For 8 crystals that contain zirconium, the degree of spin polarisation near the Fermi level, density of states near the Fermi level and maximum atomic spin moment were computed with PBE in GPAW 26.7.0, and the results appear in the table.

```
crystal              degree of spin polarisation (%)  DOS within 0.2 eV of the Fermi level (states/eV per atom)  max. spin moment of an atom (μB)
Sr2ZrRuO6 (C2/m)                                  99                                                      0.274                              1.41
Sr2ZrFeO6 (Fm-3m)                                100                                                      0.368                              1.69
ZrNi5 (F-43m)                                     25                                                      1.159                              0.30
SrCaZrFeO6 (F-43m)                               100                                                      0.345                              1.66
ZrMnInAu (P4mm)                                   46                                                      0.768                              3.09
ZrVH3 (Cmcm)                                      24                                                      0.522                              0.50
Ba2ZrVO6 (P4/mmm)                                100                                                      0.264                              0.93
ZrMn2 (cubic Laves)                               41                                                      1.069                              0.88
```

Broadly, the crystals with the larger maximum atomic spin moments were also those with the higher degrees of spin polarisation near the Fermi level. Not every pair followed this tendency. ZrMnInAu had the larger maximum atomic spin moment (3.09 μB against 0.93 μB for Ba2ZrVO6), yet its degree of spin polarisation near the Fermi level was lower: 46 % against 100 %. At one end of the range was ZrMnInAu, with a maximum atomic spin moment of 3.09 μB. At the other was ZrNi5, with 0.30 μB.